We begin with a table of 11 films that contain sulfur and their ionisation energy, electron affinity and mean nearest-neighbour distance. The values come from calculations with PBEsol, carried out in VASP 6.6.1.

| crystal | crystal structure | film | ionisation energy (eV) | electron affinity (eV) | mean nearest-neighbour distance (Å) |
|---|---|---|---|---|---|
| Na4SeS(101) | P4/mmm | 15.3 Å | 4.01 | 1.83 | 2.8355 |
| PbS(001) | rock salt | 11.7 Å | 4.42 | 3.31 | 2.7395 |
| Pb4Se3S(110) | P4/mmm | 15.1 Å | 4.43 | 3.84 | 2.8941 |
| CoSbS(001) | P2_13 | 5.8 Å | 4.48 | 4.44 | 2.2512 |
| ScCuS2(11-20) | P3m1 | 5.6 Å | 4.95 | 4.04 | 2.2838 |
| NiS(101) | P4_2/mmc | 8.5 Å | 5.27 | 5.17 | 2.1197 |
| NiS2(110) | Pa-3 | 3.9 Å | 5.47 | 5.32 | 2.1031 |
| Cd5TeSe2S2(100) | Imm2 | 6.4 Å | 5.65 | 4.06 | 2.5460 |
| CdZnS2(11-20) | R3m | 3.9 Å | 6.06 | 3.66 | 2.2973 |
| Mg2Zn2SeS3(11-20) | P3m1 | 7.9 Å | 6.12 | 3.44 | 2.3321 |
| Ag2SO4(010) | Fddd | 11.3 Å | 6.13 | 4.91 | 1.7162 |

The electron affinity ranges from 1.83 eV for Na4SeS(101) to 5.32 eV for NiS2(110). The mean nearest-neighbour distance and the electron affinity tend to move in opposite directions: where the mean nearest-neighbour distance is larger, the electron affinity is mostly smaller.

An exception is Pb4Se3S(110). Its mean nearest-neighbour distance (2.8941 Å) is larger than that of PbS(001) (2.7395 Å), while its electron affinity (3.84 eV) is larger than that of PbS(001) (3.31 eV). On average, the electron affinity is 3.29 eV for the 4 crystals that contain selenium and 4.41 eV for the rest.